## Young's modulus and transverse speed of sound for crystals that contain tungsten

This page collects calculated Young's modulus and transverse speed of sound for 15 crystals that contain tungsten. The calculations used PET-OMat-S as implemented in UPET 0.3.1.

| crystal | structure | Young's modulus (GPa) | transverse speed of sound (km/s) |
|---|---|---|---|
| Ba2CuWSe6 | I4/m | 32.8 | 1.383 |
| MgPt2W | P4/mmm | 226.5 | 2.370 |
| TiWC | Pna2_1 | 270.2 | 3.101 |
| Ti6Co2NiW3 | Cmmm | 152.8 | 2.434 |
| ZrW3N4 | C2/m | 228.0 | 2.496 |
| NbW3Si7Ge | Cm | 352.9 | 4.058 |
| Ni5IrWMo | Amm2 | 256.7 | 2.752 |
| VW2Si6 | Immm | 361.5 | 4.327 |
| VWO5 | Pmm2 | 183.6 | 3.545 |
| TaNb2W3 | P1 | 182.6 | 2.122 |
| TiV2WO8 | C2/m | 236.9 | 3.990 |
| WP | WC type | 360.8 | 3.444 |
| RuWN2 | Cc | 219.1 | 2.592 |
| HfW2MoN4 | Pm | 452.2 | 3.610 |
| HfNb2WN4 | P2/m | 226.4 | 2.695 |

The Young's modulus is highest for HfW2MoN4 and lowest for Ba2CuWSe6, with values of 452.2 GPa and 32.8 GPa. The Young's modulus and the transverse speed of sound tend to rise together: where the Young's modulus is higher, the transverse speed of sound is usually higher. ZrW3N4 and VWO5 break the pattern. ZrW3N4 has the higher Young's modulus, 228.0 GPa to 183.6 GPa, but its transverse speed of sound is lower, 2.496 km/s to 3.545 km/s. Close in Young's modulus (183.6 GPa against 182.6 GPa), VWO5 and TaNb2W3 still differ clearly in transverse speed of sound (3.545 km/s against 2.122 km/s).